The electron affinity and mean nearest-neighbour distance of films that contain silicon

This table brings together 10 films that contain silicon and their electron affinity and mean nearest-neighbour distance. The numbers come from PBE calculations run in VASP 6.6.1.

```
crystal          crystal structure                   film  electron affinity (eV)  mean nearest-neighbour distance (Å)
Mg2Si(110)            antifluorite                  4.5 Å                   3.229                                2.689
CdSiAs2(110)                 I-42d                  6.3 Å                   4.615                                2.424
SiSe2(110)                   I-42d                 10.0 Å                   4.218                                2.247
WSiC2(11-20)                   R3m                  6.2 Å                   4.590                                1.884
Si3Pb2C5(100)                   C2                  3.7 Å                   3.658                                1.872
TiSiC2(10-10)               P6_3mc                  5.5 Å                   2.923                                1.862
Al2Ga2SiO8(001)               C2/m                 22.5 Å                   4.928                                1.820
MgSiN2(11-20)                 P3m1                  7.8 Å                   3.125                                1.777
SnSiO4(100)                P-42_1m                  9.1 Å                   5.511                                1.767
SiCO4(010)                       –  8 Å, O at the surface                   2.941                                1.413
```

- We looked for a connection between the electron affinity and the mean nearest-neighbour distance in these data, but there is no clear one.
- The electron affinity of CdSiAs2(110), 4.615 eV, is very close to that of WSiC2(11-20), 4.590 eV. Their mean nearest-neighbour distance is not: 2.424 Å for CdSiAs2(110) and 1.884 Å for WSiC2(11-20).
- Looking down the electron affinity column, the largest value belongs to SnSiO4(100) (5.511 eV) and the smallest to TiSiC2(10-10) (2.923 eV).